### Computed band gaps for crystals that contain lithium

The table below lists the band gaps of 9 crystals that contain lithium, as calculated with PBEsol in CP2K 2026.2. The structures used here were relaxed beforehand with LDA. The column for mean atomic mass requires no calculation, since it is determined by the formula.

\begin{tabular}{lrrr}
\hline
crystal & structure & band gap (eV) & mean atomic mass (u) \\
\hline
Li8TiO6 & P6\_3cm & 4.324 & 13 \\
Li8GeO6 & P6\_3cm & 3.893 & 15 \\
Li8SnO6 & P6\_3cm & 2.704 & 18 \\
LiCrO2 & C2/m & 1.419 & 23 \\
LiNbO3 & R3c & 3.477 & 30 \\
Li2NbOsO6 & R3 & 0.000 & 39 \\
LiMg2Sn & Cm & 0.000 & 44 \\
LiInO & P4/mmm & 0.000 & 46 \\
LiAgS & Cmcm & 1.304 & 49 \\
\hline
\end{tabular}

In general, the larger the band gap, the lower the mean atomic mass, with some exceptions. One departure from the trend concerns LiAgS and Li2NbOsO6. With a band gap of 1.304 eV, LiAgS lies above Li2NbOsO6 at 0.000 eV, but its mean atomic mass, 49 u, is higher than that of Li2NbOsO6, 39 u.